## Crystals of space group Fm-3m: volume per atom, elastic constant C44 and minimum direct gap

The table below gives the volume per atom, elastic constant C44 and minimum direct gap of 12 crystals of space group Fm-3m, calculated with PBE in VASP.

| crystal | volume per atom (Å³) | C44 (GPa) | minimum direct gap (eV) |
|---|---|---|---|
| Cs2SnI6 | 48.6 | 4 | 0.263 |
| Rb2TeBr6 | 37.9 | 5 | 2.270 |
| Rb2SeBr6 | 35.5 | 6 | 2.034 |
| Cs2InAgBr6 | 35.2 | 9 | 0.213 |
| Cs2CaZnBr6 | 34.4 | 11 | 2.493 |
| Cs2HfCl6 | 34.3 | 5 | 4.254 |
| K2HfCl6 | 29.7 | 7 | 4.101 |
| Sr6BiSbN2 | 28.7 | 37 | 0.265 |
| Sr6BiAsN2 | 28.0 | 36 | 0.365 |
| Sr6BiPN2 | 27.7 | 36 | 0.406 |
| K2AlAgCl6 | 26.0 | 8 | 2.187 |
| BaTi2PbO6 | 12.8 | 109 | 1.822 |

The elastic constant C44 ranges from 4 GPa for Cs2SnI6 to 109 GPa for BaTi2PbO6. The elastic constants C44 and volumes per atom broadly run in opposite directions: crystals with a higher elastic constant C44 mostly show a smaller volume per atom. Sr6BiSbN2 is an exception: its elastic constant C44 is higher than that of K2AlAgCl6 (37 GPa against 8 GPa), yet its volume per atom is larger (28.7 Å³ against 26.0 Å³). Another exception is found for Cs2InAgBr6 and Cs2HfCl6. Of the two, Cs2InAgBr6 has the higher elastic constant C44, at 9 GPa against 5 GPa, but its volume per atom (35.2 Å³) is larger than that of Cs2HfCl6 (34.3 Å³).